### Maximum zone-centre phonon frequency without LO shift, minimum optical phonon frequency and formation energy computed for crystals that contain indium

For 10 crystals that contain indium I have put together the maximum zone-centre phonon frequency without LO shift, minimum optical phonon frequency and formation energy below. None of these numbers are measured. They come from PBEsol calculations run in the unnamed plane-wave code. I should add that the mean atomic mass was not calculated in the runs. You get it from the formula alone.

\begin{tabular}{lrrrrr}
\hline
crystal & structure & max. phonon at Γ, no LO shift (cm⁻¹) & min. optical phonon at Γ (cm⁻¹) & formation energy (eV/atom) & mean atomic mass (u) \\
\hline
ScAl2InO6 & P-3m1 & 772.65 & 110.0 & -2.8389 & 31 \\
Al2In3N5 & I-4m2 & 684.18 & 85.6 & -0.5155 & 47 \\
Sc3AlInN5 & Cm & 638.81 & 134.6 & -1.3869 & 35 \\
Al2GaInP4 & P-4m2 & 451.59 & 68.9 & -0.4312 & 45 \\
In2Pd & P4/mmm & 176.35 & 69.4 & -0.3698 & 112 \\
AlIn4Sb5 & R3m & 303.15 & 25.1 & -0.0698 & 110 \\
In6Sb2AsP3 & P3m1 & 310.14 & 24.1 & -0.1139 & 92 \\
Li4InAg2Bi & R3m & 331.39 & 45.8 & -0.3450 & 71 \\
In7Sb3As4 & R3m & 208.41 & 21.0 & -0.1163 & 105 \\
InAlN2 & Pmc2\_1 & 704.67 & 94.2 & -0.7010 & 42 \\
\hline
\end{tabular}

On the whole, the minimum optical phonon frequency goes down as the formation energy goes up: where the formation energy is higher, the minimum optical phonon frequency is mostly lower. Compare AlIn4Sb5 with In7Sb3As4: the formation energy is −0.0698 eV/atom for AlIn4Sb5 and −0.1163 eV/atom for In7Sb3As4, so AlIn4Sb5 has the higher formation energy. Even so, its minimum optical phonon frequency of 25.1 cm⁻¹ is higher than the 21.0 cm⁻¹ of In7Sb3As4. Averaged over the 3 crystals that contain antimony, the formation energy is −0.1000 eV/atom. For the remaining crystals the mean is −0.9412 eV/atom.